## Films that contain indium: calculated work function, density of states near the Fermi level and surface energy

The table below lists work function, density of states near the Fermi level and surface energy for 10 films that contain indium. All values were calculated with r2SCAN in GPAW 26.7.0.

| crystal | crystal structure | film | work function (eV) | DOS within 0.2 eV of the Fermi level (states/eV per atom) | surface energy (J/m²) |
|---|---|---|---|---|---|
| InNi3Bi(11-20) | P-6m2 | 8.5 Å | 4.416 | 0.653 | 0.87 |
| InPt3(111) | Cu3Au type | 11.5 Å | 4.877 | 0.788 | 1.41 |
| ScInAu2(110) | Heusler | 4.7 Å | 4.197 | 0.646 | 0.98 |
| In2AsP(11-20) | R-3m | 7.8 Å | 4.919 | 0.358 | 0.60 |
| Cr2In(110) | I4/mmm | 10.6 Å | 4.676 | 0.847 | 1.58 |
| In3Pd2(11-20) | P-3m1 | 9.1 Å | 4.410 | 0.383 | 0.93 |
| In2TeSe(11-20) | R-3m | 4.2 Å | 4.902 | 0.430 | 0.27 |
| GaIn2Te3(100) | C2/m | 19.2 Å | 4.456 | 0.381 | 0.24 |
| InNiAg(11-20) | P3m1 | 4.4 Å | 4.401 | 0.609 | 0.95 |
| AlInAs2(10-10) | P-3m1 | 10.0 Å | 5.290 | 0.422 | 0.64 |

The density of states near the Fermi level ranges from 0.358 states/eV per atom for In2AsP(11-20) to 0.847 states/eV per atom for Cr2In(110). The density of states near the Fermi level and the surface energy broadly rise together: where the density of states near the Fermi level is higher, the surface energy is mostly higher. InNi3Bi(11-20) and InNiAg(11-20) go against this trend: InNi3Bi(11-20) has the higher density of states near the Fermi level of the two (0.653 states/eV per atom against 0.609 states/eV per atom), yet its surface energy is lower (0.87 J/m² against 0.95 J/m²). For In3Pd2(11-20) and GaIn2Te3(100), the density of states near the Fermi level is almost the same (0.383 states/eV per atom and 0.381 states/eV per atom), while the surface energy differs markedly (0.93 J/m² and 0.24 J/m²).